Calculations with PBE+D3 in VASP yield the band gap and effective hole mass of 6 crystals that contain aluminium, which the table collects. The structures entering these calculations are those obtained earlier by relaxation with PBE. Only the mean atomic mass comes from the formula. It is not an outcome of the calculations.

```
crystal      structure  band gap (eV)  mean atomic mass (u)  hole mass (mₑ)
AlGa3In2N6          Pm          0.548                 45.82           0.282
Al2AsP             R3m          1.417                 39.96           0.277
Al4GaBN6            Cm          3.730                 22.71           0.753
AlGa2In2P5         R3m          0.755                 55.09           0.199
AlGaCu2S4          I-4          1.120                 44.00           0.533
AlGa3In4O12         R3          1.730                 44.37           2.965
```

With 2.965 mₑ, AlGa3In4O12 has the largest effective hole mass of all, while the effective hole mass of AlGa2In2P5, 0.199 mₑ, is the smallest in the table. In most cases, where the effective hole mass is larger, the band gap is larger too. Compare AlGa3In2N6 and Al2AsP: the first has the larger effective hole mass, 0.282 mₑ against 0.277 mₑ, but its band gap is smaller, 0.548 eV against 1.417 eV.